This table contains 7 point defects in crystals that contain magnesium. Their change in volume per atom, substitution energy, distance to the site's neighbours and maximum gap near the Fermi level were computed with PBE in the unnamed plane-wave code.

| crystal | crystal structure | defect | change in volume (%) | substitution energy (eV) | mean distance to neighbours (Å) | max. gap near the Fermi level (eV) |
|---|---|---|---|---|---|---|
| MgHfSi2O7 | C2 | B-doped, cell of 33 atoms | −1.87 | 3.920 | 1.49 | 4.37 |
| Mg2SiGeO6 | R3 | Ga-doped, cell of 40 atoms | 2.14 | 4.756 | 2.00 | 4.10 |
| Mg3Zn2O5 | Immm | Ga-doped, cell of 50 atoms | 1.10 | 0.953 | 2.08 | 2.32 |
| MgGa2O4 | Imma | Sn-doped, cell of 56 atoms | 2.04 | 2.173 | 2.05 | 2.01 |
| MgZnSe2 | R3m | Al-doped, cell of 28 atoms | 1.75 | 0.830 | 2.47 | 1.45 |
| MgHgS2 | P-4m2 | Al-doped, cell of 32 atoms | −0.59 | −1.413 | 2.31 | 1.15 |
| Mg2SiSnN4 | I-4 | C-doped, cell of 40 atoms | 0.89 | 3.564 | 1.86 | 1.02 |

Among the crystals listed, Al-doped MgZnSe2 has the largest distance to the site's neighbours, at 2.47 Å, and B-doped MgHfSi2O7 the smallest, at 1.49 Å. Crystals with a larger distance to the site's neighbours tend to have a lower substitution energy. An exception is formed by Ga-doped Mg2SiGeO6 and B-doped MgHfSi2O7: Ga-doped Mg2SiGeO6 has the larger distance to the site's neighbours (2.00 Å against 1.49 Å), yet its substitution energy is higher (4.756 eV against 3.920 eV). The defects are neutral, and their energies refer to atoms exchanged with the pure elements.